This table lists the formation energy and mean nearest-neighbour distance of 11 crystals of space group P-6m2 that contain nitrogen. All values were calculated with MACE-MPA-0 in MACE.

<table>
<tr><th>crystal</th><th>formation energy (eV/atom)</th><th>mean nearest-neighbour distance (Å)</th></tr>
<tr><td>ZrTaN2</td><td>-1.415</td><td>2.232</td></tr>
<tr><td>ZrNbN2</td><td>-1.405</td><td>2.241</td></tr>
<tr><td>ZrVN2</td><td>-1.263</td><td>2.152</td></tr>
<tr><td>HfTa5N6</td><td>-1.219</td><td>2.214</td></tr>
<tr><td>TaNb2N3</td><td>-1.091</td><td>2.222</td></tr>
<tr><td>TiMo2N3</td><td>-0.762</td><td>2.159</td></tr>
<tr><td>Nb4MoC2N3</td><td>-0.676</td><td>2.218</td></tr>
<tr><td>VMo2N3</td><td>-0.587</td><td>2.136</td></tr>
<tr><td>ZrRuN2</td><td>-0.455</td><td>2.199</td></tr>
<tr><td>WMo7N8</td><td>-0.386</td><td>2.159</td></tr>
<tr><td>Ga2CuSiN4</td><td>-0.221</td><td>1.892</td></tr>
</table>

The mean nearest-neighbour distance and the formation energy mostly move in opposite directions: a larger mean nearest-neighbour distance usually comes with a lower formation energy. Nb4MoC2N3 and ZrVN2 are an example where the tendency fails: the mean nearest-neighbour distance of Nb4MoC2N3 is larger (2.218 Å against 2.152 Å), and still its formation energy, -0.676 eV/atom, is higher than the -1.263 eV/atom found for ZrVN2. Likewise, the mean nearest-neighbour distance of WMo7N8 (2.159 Å) is larger than the mean nearest-neighbour distance of VMo2N3 (2.136 Å), whereas the formation energy of WMo7N8 (-0.386 eV/atom) is higher than that of VMo2N3 (-0.587 eV/atom). HfTa5N6 and Nb4MoC2N3 have nearly the same mean nearest-neighbour distance (2.214 Å and 2.218 Å) but clearly different formation energies: -1.219 eV/atom and -0.676 eV/atom.